A look at effective hole mass and effective electron mass in crystals that contain tin

Calculations with PBEsol, run in GPAW 26.7.0, supplied the effective hole mass and effective electron mass of the 9 crystals that contain tin collected in the table below. All values refer to crystal structures that were relaxed beforehand with rev-vdW-DF2.

| crystal | structure | hole mass (mₑ) | electron mass (mₑ) |
|---|---|---|---|
| SnSe | Pnma | 0.2 | 0.13 |
| Sn2Pb2Te3Se | Pm | 0.2 | 0.18 |
| Sn4SeS3 | Pm | 0.3 | 0.21 |
| Ge3SnSe2S2 | Pm | 0.4 | 0.22 |
| Ge7SnSe6S2 | Pm | 0.5 | 0.23 |
| GeSn3O4 | Cm | 1.1 | 0.30 |
| Ge3SnSe3S | Pm | 0.3 | 0.31 |
| GeSnSeS | Pm | 0.5 | 0.32 |
| BaSnO2 | P4mm | 1.0 | 0.42 |

The effective electron mass spans a range from 0.13 mₑ for SnSe up to 0.42 mₑ for BaSnO2. There is a general trend linking the two properties. Crystals whose effective hole mass is larger mostly have an effective electron mass that is larger too. The trend does not always hold. Ge7SnSe6S2 has a larger effective hole mass than Ge3SnSe3S (0.5 mₑ against 0.3 mₑ), yet its effective electron mass is smaller: 0.23 mₑ compared with 0.31 mₑ. A second exception involves GeSn3O4 and GeSnSeS: GeSn3O4 has the larger effective hole mass, 1.1 mₑ against 0.5 mₑ, yet its effective electron mass is smaller, at 0.30 mₑ compared with 0.32 mₑ for GeSnSeS.